## Table of isotopically pure lattice thermal conductivity at 300 K, elastic constant C44, Young's modulus and bulk modulus for crystals of space group P3m1

For each of 7 crystals of space group P3m1 the table gives isotopically pure lattice thermal conductivity at 300 K, elastic constant C44, Young's modulus and bulk modulus from PBEsol calculations run in VASP 6.6.1.

```
crystal     lattice thermal conductivity at 300 K, single isotopes (W/(m K))  C44 (GPa)  Young's modulus (GPa)  bulk modulus (GPa)
MgBeCdS3                                                                   6      13.75                  53.41                  66
SrMg2AsP                                                                   6      45.04                  96.13                  54
Al3As2P                                                                   48      36.44                 105.31                  77
Al3Ga3AsP5                                                                39      37.60                 117.91                  83
Si11Ge                                                                    62      46.85                 147.11                  92
ScAl2N3                                                                   88      27.94                 162.77                 176
AlBP2                                                                     56      54.29                 175.83                 108
```

The bulk modulus ranges from 54 GPa for SrMg2AsP to 176 GPa for ScAl2N3. Sorting by Young's modulus roughly sorts by bulk modulus as well, with higher bulk moduli mostly among crystals of higher Young's modulus. The tendency fails for SrMg2AsP compared with MgBeCdS3. Its Young's modulus is higher (96.13 GPa against 53.41 GPa), but its bulk modulus is lower (54 GPa against 66 GPa). If the table is split, the 4 crystals that contain aluminium come to a mean bulk modulus of 111 GPa, the rest to 71 GPa.